### Computed refractive index, Young's modulus and effective electron mass for crystals that contain silicon

The table lists the calculated refractive index, Young's modulus and effective electron mass of 8 crystals that contain silicon. All values were obtained with PBEsol in VASP.

| crystal | structure | long-wavelength refractive index | Young's modulus (GPa) | electron mass (mₑ) |
|---|---|---|---|---|
| ThHfSi2O8 | I-4m2 | 2.0 | 205.92 | 1.7 |
| CdMoSiO6 | P312 | 2.3 | 143.02 | 1.1 |
| CsKSiF6 | F-43m | 1.4 | 17.63 | 0.5 |
| Cs2SiF6 | Fm-3m | 1.4 | 19.00 | 0.5 |
| Na4SiGeO6 | Cm | 1.6 | 79.93 | 0.4 |
| Si5SnN8 | R-3m | 2.4 | 504.15 | 0.4 |
| Zn3Si2GeC3S3 | P31m | 2.8 | 201.91 | 0.4 |
| SiGe2SnO8 | Cmmm | 2.1 | 328.46 | 0.3 |

The Young's modulus of ThHfSi2O8 is 205.92 GPa, close to the 201.91 GPa of Zn3Si2GeC3S3, whereas the refractive index is 2.0 for ThHfSi2O8 and 2.8 for Zn3Si2GeC3S3. Where the Young's modulus is higher, the refractive index is mostly higher too.

This trend is not followed by ThHfSi2O8 and CdMoSiO6. For ThHfSi2O8, the Young's modulus is 205.92 GPa and the refractive index is 2.0, while for CdMoSiO6 they are 143.02 GPa and 2.3. Thus the Young's modulus of ThHfSi2O8 is higher, but its refractive index is lower. A further exception is found for SiGe2SnO8 and Zn3Si2GeC3S3: SiGe2SnO8 has the higher Young's modulus of the two (328.46 GPa against 201.91 GPa), yet its refractive index (2.1) is lower than that of Zn3Si2GeC3S3 (2.8).